15 films that contain sulfur, minimum direct gap and electron affinity. All values calculated with revTPSS in VASP 6.6.1. Structures: relaxed with PBEsol prior to these calculations.

| crystal | crystal structure | film | minimum direct gap (eV) | electron affinity (eV) |
|---|---|---|---|---|
| TiSnS4(110) | Imma | 5.0 Å | 0.869 | 5.174 |
| SnSO(001) | P2_13 | 11.5 Å | 1.234 | 5.075 |
| SnS2(001) | Fd-3m | 7.8 Å | 1.219 | 4.788 |
| Hg2SeS(11-20) | P3m1 | 8.5 Å | 0.985 | 4.582 |
| In2TeS(100) | Pmn2_1 | 8.4 Å | 1.275 | 4.330 |
| Ge5Te2Se2S(010) | Cm | 8.0 Å | 0.751 | 4.207 |
| Zn5Se3S2(110) | – | 10 Å, S at the surface | 2.016 | 3.742 |
| SnPbSeS(11-20) | R3m | 8.4 Å | 1.093 | 3.460 |
| PbS(11-20) | NiAs type | 8.1 Å | 1.136 | 3.442 |
| Zn2SeS(11-20) | P3m1 | 7.8 Å | 2.687 | 3.360 |
| Zn3Cd2Se2S3(11-20) | R3m | 4.0 Å | 2.685 | 3.337 |
| Pb5SeS4(010) | Immm | 5.9 Å | 1.526 | 2.782 |
| BaZnSO(100) | Cmcm | 3.9 Å | 2.901 | 1.937 |
| KCSN(010) | Pbcm | 13.1 Å | 4.428 | 1.639 |
| LaSO(110) | Cmce | 8.0 Å | 2.298 | 1.454 |

The largest electron affinity belongs to TiSnS4(110), at 5.174 eV. The smallest belongs to LaSO(110), at 1.454 eV. In most cases, the larger the minimum direct gap, the smaller the electron affinity. Compare SnSO(001) and Ge5Te2Se2S(010): minimum direct gap 1.234 eV against 0.751 eV, electron affinity 5.075 eV against 4.207 eV. Here the larger minimum direct gap comes with an electron affinity that is larger. Compared with SnPbSeS(11-20), In2TeS(100) too has the larger minimum direct gap (1.275 eV against 1.093 eV) but an electron affinity that is larger (4.330 eV against 3.460 eV).